### Crystals of space group P4/mmm and their bulk modulus, volume per atom and Young's modulus

So far, 12 crystals of space group P4/mmm have been calculated with PBE in CP2K 2026.2, and their bulk modulus, volume per atom and Young's modulus are listed in the table.

```
crystal    bulk modulus (GPa)  volume per atom (Å³)  Young's modulus (GPa)
HfNbN2                 287.37                 11.25                 369.06
GaInN2                 169.39                 11.76                 257.66
FeRu                   291.78                 12.26                 422.03
Sc2InBiN4              154.98                 13.50                 235.91
Ba2ZrHfO6              152.56                 15.05                 244.50
HgPt                   147.44                 18.19                  93.33
CaZrSeO2               101.19                 18.88                 144.16
SrZrSeO2               100.14                 19.43                 148.75
BaZrSeO2                98.02                 20.27                 148.30
Na2BrCl                 20.77                 25.81                  32.41
LaSnPb2                 48.75                 30.37                  51.17
Sr2TeSe                 37.42                 34.86                  60.68
```

As a rule, a higher bulk modulus goes along with a higher Young's modulus in this table. The trend does not hold for HgPt and SrZrSeO2. Although HgPt has the higher bulk modulus (147.44 GPa against 100.14 GPa), its Young's modulus is lower: 93.33 GPa against 148.75 GPa.

At 422.03 GPa, the Young's modulus of FeRu is the highest in the set, while Na2BrCl comes lowest with 32.41 GPa. On average, the Young's modulus comes to 287.54 GPa for the 3 crystals that contain nitrogen, against 149.48 GPa for the rest.